Computed mean nearest-neighbour distance, lattice parameter b and formation energy of crystals of space group Cmmm that contain platinum

We calculated mean nearest-neighbour distance, lattice parameter b and formation energy for 7 crystals of space group Cmmm that contain platinum with LDA in VASP, and the results are collected in the table below. Mean atomic mass is listed for reference only. It comes from the formula, not from the calculations.

```
crystal,mean nearest-neighbour distance (Å),b (Å),mean atomic mass (u),formation energy (eV/atom)
YNiPt4,2.603,8.596,154.7,-0.6637
YNi2Pt3,2.567,9.022,131.9,-0.6163
Ag3Pt,2.796,7.821,129.7,-0.0107
Mn2FePt3,2.614,11.305,125.2,-0.0904
Ni2Pt,2.508,10.915,104.2,-0.0576
MnFeNiPt,2.356,10.064,91.1,-0.0442
Al4Ni3Pt,2.483,11.543,59.9,-0.7738
```

For mean nearest-neighbour distance, the range runs from 2.356 Å for MnFeNiPt up to 2.796 Å for Ag3Pt. Sorting by mean atomic mass mostly sorts by mean nearest-neighbour distance as well: crystals with a higher mean atomic mass generally show a larger mean nearest-neighbour distance. The trend breaks for YNiPt4 and Ag3Pt. With 154.7 u against 129.7 u, the mean atomic mass of YNiPt4 is higher, while its mean nearest-neighbour distance of 2.603 Å is smaller than the 2.796 Å of Ag3Pt.